This entry recorded the band gap, Debye temperature, estimated Vickers hardness and bulk modulus of 8 crystals of space group Fmm2. All values were calculated at the PBEsol level with the unnamed code.

| crystal | band gap (eV) | elastic Debye temperature (K) | estimated Vickers hardness (GPa) | bulk modulus (GPa) |
|---|---|---|---|---|
| Ge3Sn | 0.00 | 252 | 4 | 53.7 |
| Si2GeSn | 0.00 | 318 | 5 | 64.2 |
| AlGaIn2As2P2 | 0.68 | 318 | 5 | 68.9 |
| Si3Sn | 0.00 | 366 | 5 | 69.2 |
| Al3BAs2P2 | 0.81 | 499 | 8 | 92.4 |
| AlB3As2P2 | 0.51 | 666 | 14 | 126.5 |
| SiGe4Sn3C8 | 1.38 | 626 | 19 | 167.6 |
| Si3Ge4SnC8 | 1.51 | 777 | 23 | 191.1 |

A larger band gap mostly went together with a higher estimated Vickers hardness. An exception was AlGaIn2As2P2: its band gap of 0.68 eV was larger than the 0.51 eV of AlB3As2P2, yet its estimated Vickers hardness, 5 GPa, was lower than that of AlB3As2P2, 14 GPa.